### Results for crystals that contain cadmium: elastic constant C44 and band gap

For 11 crystals that contain cadmium, the elastic constant C44 and band gap were calculated with r2SCAN using GPAW, and the table gives the results.

```
crystal,C44 (GPa),band gap (eV)
In2CdSe4 (I-4),23,1.4
CdGeP2 (I-42d),53,1.2
ZnCdSe2 (R3m),18,1.2
HgCdTe2 (P3m1),11,0.3
CdAg (CsCl type),52,0.0
ZnCd3S4 (P-43m),30,1.7
ZnCd2Se3 (I-4m2),26,1.2
CdSe (zinc blende),23,1.0
Cd2HgTe2Se (I-4m2),20,0.4
Ga2CdSnAs4 (I-42m),45,0.2
CdAg2SiS4 (I-42m),19,1.4
```

The elastic constant C44 ranges from 11 GPa for HgCdTe2 to 53 GPa for CdGeP2. Sorting by the elastic constant C44 leaves the band gap without a clear pattern.